## Young's modulus, volume per atom and maximum zone-centre phonon frequency without LO shift for a set of crystals that contain silicon

The data cover 16 crystals that contain silicon. For each one the table gives the Young's modulus, volume per atom and maximum zone-centre phonon frequency without LO shift. We calculated them with PET-OMAD-S, using UPET. These calculations do not show whether all of these crystals can be made. Some exist only on paper.

```
crystal	structure	Young's modulus (GPa)	volume per atom (Å³)	max. phonon at Γ, no LO shift (cm⁻¹)
Hf2SiGeO8	Pmmm	253.2	10.675	922.17
WSiC2	Cm	228.0	11.533	812.99
HfSiO	P4/nmm	270.1	12.759	533.50
TiVSi4	Amm2	225.5	13.335	470.27
HfTi2TaSi8	Pm	225.0	14.556	448.31
Pd3Pt5Si8	Pm	170.0	14.752	402.24
Ti2SiGe	P2/m	108.6	14.796	358.16
ZrVSi2	Pmmm	154.6	15.039	407.68
Pt2SiGe	Pmc2_1	148.6	15.514	380.87
ZrHfTi2Si4	Pm	227.3	15.828	424.64
ZrNbSi2	Pmmm	139.3	16.452	397.83
TaNbSi2	R-3m	140.4	16.586	381.86
ZrHfSi2	Pmn2_1	219.2	17.000	396.28
SiGe9	R3m	101.8	22.464	379.37
Si3Ge2Sn	Imm2	92.3	22.980	456.82
SiGe4Sn	I-4m2	82.0	24.040	365.32
```

HfSiO has the highest Young's modulus in the table, 270.1 GPa. SiGe4Sn has the lowest Young's modulus, 82.0 GPa. As a rule of thumb, a higher Young's modulus comes with a smaller volume per atom in this table. Some crystals do not follow it. The trend does not hold for ZrHfSi2 and Ti2SiGe. Young's modulus: 219.2 GPa for ZrHfSi2, 108.6 GPa for Ti2SiGe. Volume per atom: 17.000 Å³ for ZrHfSi2, 14.796 Å³ for Ti2SiGe. So ZrHfSi2 has the higher Young's modulus, but its volume per atom is larger.